# Crystals that contain yttrium, computed volume per atom and density of states near the Fermi level

This table holds volume per atom and density of states near the Fermi level for 14 crystals that contain yttrium, all calculated in Quantum ESPRESSO at the LDA level.

\begin{tabular}{lrrr}
\hline
crystal & structure & volume per atom (Å³) & DOS within 0.2 eV of the Fermi level (states/eV per atom) \\
\hline
YCuO3 & cubic perovskite & 10.10 & 0.20 \\
YSc2N3 & I4/mmm & 12.00 & 0.03 \\
YPt3B & R-3m & 15.41 & 0.45 \\
YZn5 & P6/mmm & 15.49 & 0.33 \\
YRu2Ge2 & I4/mmm & 16.91 & 0.55 \\
YSi2 & P6/mmm & 18.15 & 0.60 \\
YCu & CsCl type & 19.21 & 0.57 \\
KYAl8 & C2/m & 20.23 & 0.29 \\
Li2Y & cubic Laves & 21.86 & 0.87 \\
Y3SnC & Pm-3m & 21.97 & 0.41 \\
Y2ScNb & Pmm2 & 23.70 & 1.20 \\
YHg & CsCl type & 23.81 & 1.21 \\
YCd & CsCl type & 24.08 & 1.21 \\
LaY & WC type & 31.42 & 1.64 \\
\hline
\end{tabular}

In most pairs of crystals, the one with the larger volume per atom also has the higher density of states near the Fermi level. Y3SnC and YSi2 go against this tendency. Y3SnC has the larger volume per atom (21.97 Å³ against 18.15 Å³), yet its density of states near the Fermi level is lower: 0.41 states/eV per atom against 0.60 states/eV per atom. Density of states near the Fermi level ranges from 0.03 states/eV per atom for YSc2N3 to 1.64 states/eV per atom for LaY.